The following table contains 8 crystals that contain zirconium. For each, the formation energy, Young's modulus and elastic constant C13 were computed with PET-OMAD-S in UPET 0.3.1. The calculations give no indication of whether each of these crystals can be produced. Some of them have so far been described only in theory.

```
crystal      structure  formation energy (eV/atom)  Young's modulus (GPa)  C13 (GPa)
ZrTiGe2          P-6m2                     -0.6761                 153.19      90.15
Zr4AuP          P4/mcc                     -0.7552                  87.97      98.24
Zr3HfN4          P-6m2                     -1.9317                 362.95     115.32
ZrTa2Nb2N5      I4/mmm                     -1.3111                 335.44     116.13
Zr2Hf2N3           R3m                     -1.6968                 248.07     116.23
ZrN            WC type                     -1.5717                 287.93     116.78
ZrTi2Ta2Si5        R3m                     -0.4057                 122.37     118.96
Zr2HfTaN4         P3m1                     -1.7764                 366.16     149.39
```

As a rule, the crystals whose formation energy is higher are those whose Young's modulus is lower. The tendency is not without exceptions. Not every pair follows the trend, however. ZrTa2Nb2N5 has a higher formation energy than Zr2Hf2N3, with -1.3111 eV/atom compared with -1.6968 eV/atom, but its Young's modulus of 335.44 GPa is higher than the 248.07 GPa of Zr2Hf2N3. Dividing the table into the 5 crystals that contain nitrogen and the remainder gives mean formation energies of -1.6575 eV/atom and -0.6123 eV/atom, respectively.